The table below lists the Debye temperature, elastic constant C44, mean nearest-neighbour distance and Young's modulus of 11 crystals with the rock-salt structure, calculated with PBE in SIESTA 5.4.2.

```
crystal  elastic Debye temperature (K)  C44 (GPa)  mean nearest-neighbour distance (Å)  Young's modulus (GPa)
ZrAs                             369.9      35.27                                2.737                 160.24
BaTe                             176.2      11.53                                3.531                  44.62
LaAs                             277.9      29.53                                3.105                  99.59
NaF                              458.4      25.76                                2.360                  70.02
LaP                              327.6      34.47                                3.032                 111.62
CaO                              664.3      78.73                                2.418                 190.10
BaS                              252.8      19.33                                3.221                  63.92
CsF                              176.2       9.40                                3.033                  30.42
KF                               335.9      14.21                                2.706                  46.09
LaSe                             251.4      17.70                                3.068                  87.60
YAs                              351.5      40.24                                2.913                 130.22
```

Crystals with a higher Debye temperature tend to have a smaller mean nearest-neighbour distance, although the relation is not strict. The trend does not hold for all pairs. The Debye temperature of BaS is higher than that of CsF (252.8 K against 176.2 K), but its mean nearest-neighbour distance is larger (3.221 Å against 3.033 Å).